Listed below are the densities of states near the Fermi level of 9 crystals of three elements. The numbers come from calculations with PBE as the method and VASP as the code. Lattice and atomic positions were taken from an earlier relaxation carried out with PBEsol. Mean atomic masses were worked out from the formulas and do not depend on the method of calculation.

| crystal | DOS within 0.2 eV of the Fermi level (states/eV per atom) | mean atomic mass (u) |
|---|---|---|
| Hg2TeS (R3m) | 0.08 | 140.2 |
| SrAl2Si2 (P-3m1) | 0.14 | 39.6 |
| Ni3PtSi4 (Amm2) | 0.27 | 60.4 |
| Zr2SeC (R-3m) | 0.30 | 68.4 |
| Ni5Si3Ge2 (P4/mmm) | 0.34 | 52.3 |
| ZrTiSn2 (Pmn2_1) | 0.39 | 94.1 |
| HfVB2 (Pmn2_1) | 0.42 | 62.8 |
| K2TaCl6 (Fm-3m) | 0.80 | 52.4 |
| InFe2Sb (P2_1) | 1.02 | 87.1 |

Between the mean atomic mass and the density of states near the Fermi level, no consistent trend can be seen here. Of all crystals in the table, InFe2Sb has the highest density of states near the Fermi level, at 1.02 states/eV per atom, and Hg2TeS the lowest, at 0.08 states/eV per atom. With a mean atomic mass of 52.3 u for Ni5Si3Ge2 and 52.4 u for K2TaCl6, the two crystals are almost alike in this respect, yet their density of states near the Fermi level differs markedly, 0.34 states/eV per atom compared with 0.80 states/eV per atom.